For 14 crystals that contain nitrogen I ran PBE calculations in VASP. The table gives the resulting density, formation energy and volume per atom. The mean atomic mass is not computed. I derived it from the formula.

```
crystal            density (g/cm³)  formation energy (eV/atom)  volume per atom (Å³)  mean atomic mass (u)
ZrHf3Ta2N6 (C2)             13.022                       −1.49                  11.4                  89.4
Ta2Cr3CN4 (P3m1)            10.308                       −0.53                   9.4                  58.6
Hf2Ti3C2N3 (Imm2)            8.710                       −1.42                  10.8                  56.7
Nb4CN3 (Pm-3m)               8.103                       −0.91                  10.9                  53.2
AlGa3In4N8 (Pm)              6.148                       −0.25                  13.6                  50.5
AlIn2N3 (R3)                 5.870                       −0.34                  14.1                  49.8
Y4Sc2AlInN8 (P1)             5.471                       −1.35                  13.3                  43.7
TiNbN2 (Imma)                6.769                       −1.31                  10.4                  42.2
YAlGa4N6 (Cm)                5.301                       −0.75                  12.5                  39.9
Mg6Cd2CN (P4/mmm)            3.811                       −0.11                  17.3                  39.7
Ca2Ru2N3F3 (Fmm2)            3.513                       −1.27                  18.0                  38.1
Al2Ga2PN3 (P3m1)             4.198                       −0.65                  13.2                  33.3
B6Sb2PN3 (P31m)              4.814                        0.51                  11.0                  31.8
Al6P5N (C222)                2.451                       −0.65                  18.7                  27.6
```

Where the mean atomic mass is higher, the density is mostly higher as well. AlIn2N3 and TiNbN2 go against this. AlIn2N3 has the higher mean atomic mass (49.8 u against 42.2 u), yet its density is lower: 5.870 g/cm³ against 6.769 g/cm³. The heavier atoms of AlIn2N3 do not make it the denser of the two. Its volume per atom is 14.1 Å³, compared with 10.4 Å³ for TiNbN2, and this larger volume is what lowers its density. Mean density: 3.821 g/cm³ for the 3 crystals that contain phosphorus, 7.002 g/cm³ for the rest.